# Calculated minimum direct gap and mean nearest-neighbour distance of films with (111) faces

Calculations with r2SCAN in VASP gave the minimum direct gap and mean nearest-neighbour distance of the 13 films with (111) faces shown below.

| crystal | crystal structure | film | minimum direct gap (eV) | mean nearest-neighbour distance (Å) |
|---|---|---|---|---|
| SrF2(111) | fluorite | 16.6 Å | 7.3 | 2.499 |
| Cs2ZrI6(111) | Fm-3m | 20.0 Å | 2.2 | 3.148 |
| Rb2PtI6(111) | Fm-3m | 19.3 Å | 0.8 | 2.968 |
| Cs2TeI6(111) | Fm-3m | 6.7 Å | 2.0 | 3.187 |
| BaCl2(111) | fluorite | 12.5 Å | 6.2 | 3.163 |
| Si3Br(111) | – | 9 Å, H-capped, Br at the surface | 1.8 | 2.289 |
| Mg3P2(111) | Pn-3m | 10.4 Å | 1.8 | 2.530 |
| CdF2(111) | fluorite | 9.3 Å | 4.2 | 2.341 |
| Cu2O(111) | Pn-3m | 4.8 Å | 1.0 | 1.831 |
| Mg2Sn(111) | antifluorite | 3.9 Å | 1.1 | 2.865 |
| K2PtBr6(111) | Fm-3m | 12.2 Å | 1.6 | 2.713 |
| CeO2(111) | fluorite | 6.3 Å | 2.1 | 2.308 |
| Rb2S(111) | antifluorite | 18.1 Å | 2.4 | 3.364 |

SrF2(111) shows the largest minimum direct gap of the set, 7.3 eV, and Rb2PtI6(111) the smallest, 0.8 eV. No clear relation between mean nearest-neighbour distance and minimum direct gap is apparent in this table. Cs2ZrI6(111) and BaCl2(111) have nearly the same mean nearest-neighbour distance, 3.148 Å and 3.163 Å, but clearly different minimum direct gaps, 2.2 eV and 6.2 eV.